The values below were calculated, not measured. They cover maximum zone-centre phonon frequency without LO shift, bulk modulus, elastic constant C44 and Debye temperature for 10 crystals of two elements and were obtained with PBEsol in VASP.

```
crystal,structure,"max. phonon at Γ, no LO shift (cm⁻¹)",bulk modulus (GPa),C44 (GPa),elastic Debye temperature (K)
MgTe,wurtzite,261.14,36,9.86,178.74
CaIn3,Cu3Au type,184.58,44,27.97,219.11
NaF,rock salt,244.57,50,27.06,482.82
ThPb3,Cu3Au type,109.51,67,33.62,149.70
AgS,zinc blende,215.97,73,8.67,114.54
LaAl4,I4/mmm,379.72,75,29.27,334.68
MgO,wurtzite,526.10,114,61.56,558.91
LiAu3,Cu3Au type,303.58,130,47.02,201.04
Hf3N4,Fd-3m,812.94,234,116.22,423.27
TaN,rock salt,410.01,359,63.26,441.29
```

Where the elastic constant C44 was higher, the bulk modulus was mostly higher too. Against this tendency, CaIn3 had a higher elastic constant C44 than AgS (27.97 GPa and 8.67 GPa) but a lower bulk modulus (44 GPa and 73 GPa). Of the crystals listed, Hf3N4 had the highest elastic constant C44, 116.22 GPa, and AgS the lowest elastic constant C44, 8.67 GPa.